Calculated values of volume per atom and density for crystals of space group P4/mmm

Calculations with RPBE in SIESTA were carried out for 8 crystals of space group P4/mmm. The resulting volume per atom and density are summarized in the table. Unlike the other quantities, the mean atomic mass was not calculated but derived from the formula.

\begin{tabular}{lrrr}
\hline
crystal & mean atomic mass (u) & volume per atom (Å³) & density (g/cm³) \\
\hline
Mg2HfTiO6 & 37 & 12.666 & 4.863 \\
ZrTiN2 & 42 & 11.225 & 6.180 \\
Co2NiRuSi8 & 42 & 13.810 & 5.033 \\
TiPbSeO2 & 73 & 17.521 & 6.938 \\
La2AsN & 92 & 25.446 & 5.983 \\
RuMo & 99 & 15.057 & 10.864 \\
Sb & 122 & 31.359 & 6.447 \\
Pt6PbSb & 187 & 17.771 & 17.514 \\
\hline
\end{tabular}

The highest density in the table is found for Pt6PbSb (17.514 g/cm³), and the lowest density for Mg2HfTiO6 (4.863 g/cm³). In most cases, the mean atomic mass is higher where the density is higher. One deviation is seen for ZrTiN2 compared with La2AsN: the density is higher for ZrTiN2 (6.180 g/cm³) than for La2AsN (5.983 g/cm³), whereas the mean atomic mass of ZrTiN2 (42 u) is lower than that of La2AsN (92 u). That La2AsN is less dense than ZrTiN2 despite its heavier atoms follows from the volume per atom: 25.446 Å³ for La2AsN, compared with 11.225 Å³ for ZrTiN2.

As is common for RPBE, the calculated volumes are expected to be slightly too large and the densities slightly too small.